Computed data for crystals of space group Amm2 that contain arsenic: mean nearest-neighbour distance, formation energy, bulk modulus and shear modulus

We calculated the mean nearest-neighbour distance, formation energy, bulk modulus and shear modulus of 12 crystals of space group Amm2 that contain arsenic with SevenNet-l3i5 in SevenNet. The table collects the results.

| crystal | mean nearest-neighbour distance (Å) | formation energy (eV/atom) | bulk modulus (GPa) | shear modulus (GPa) |
|---|---|---|---|---|
| Ba2AlAs | 3.094 | -0.65 | 23.3 | 14.54 |
| HfCo3Ir3As4 | 2.416 | -0.36 | 209.9 | 42.40 |
| B4AsP3 | 1.979 | -0.31 | 131.3 | 64.81 |
| In4As3P | 2.635 | -0.24 | 49.6 | 23.77 |
| Al3InAs3P | 2.460 | -0.45 | 64.2 | 31.87 |
| Al10GaInAs12 | 2.489 | -0.47 | 62.9 | 30.52 |
| MnCu7As4 | 2.501 | 0.00 | 97.0 | 21.04 |
| Mn3FeRu2As3 | 2.437 | -0.25 | 175.3 | 47.98 |
| Mn3Fe2RuAs3 | 2.423 | -0.25 | 169.1 | 60.16 |
| CdGeAs2 | 2.517 | -0.03 | 46.2 | 11.42 |
| Ga4Bi3As | 2.644 | -0.02 | 33.8 | 13.15 |
| Sc2AlGaAs4 | 2.552 | -0.57 | 52.1 | 6.61 |

The formation energy is highest for MnCu7As4 (0.00 eV/atom) and lowest for Ba2AlAs (-0.65 eV/atom). Across the table, the shear modulus gives no clear indication of the formation energy. The mean formation energy is -0.54 eV/atom for the 4 crystals that contain aluminium and -0.18 eV/atom for the others.